### Basal-plane Drude plasma energy, formation energy and elastic constant C13 in crystals of space group I4/mmm

For 7 crystals of space group I4/mmm, the basal-plane Drude plasma energy, formation energy and elastic constant C13 given below were obtained from PBEsol calculations performed in VASP.

```
crystal  basal-plane Drude plasma energy (eV)  formation energy (eV/atom)  C13 (GPa)
Zr2VN3                                    6.9                     -1.6262     109.06
LaFe2P2                                   3.6                     -1.0900      98.31
LaRu2P2                                   3.7                     -1.0896      83.48
ZrTi2C3                                   2.8                     -0.8416     111.85
HfH2                                      4.0                     -0.5908     125.48
InCuAu2                                   8.7                     -0.1003     137.04
Al3W2                                     4.7                      0.0851     118.05
```

With 0.0851 eV/atom, Al3W2 shows the highest formation energy of the crystals listed, whereas Zr2VN3 shows the lowest formation energy, -1.6262 eV/atom. The data show a tendency for the elastic constant C13 to be higher in crystals whose formation energy is higher. LaRu2P2 and Zr2VN3 run counter to this trend. The formation energy is -1.0896 eV/atom for LaRu2P2 and -1.6262 eV/atom for Zr2VN3, whereas the elastic constant C13 is 83.48 GPa and 109.06 GPa, so that the elastic constant C13 of LaRu2P2 is lower despite its higher formation energy.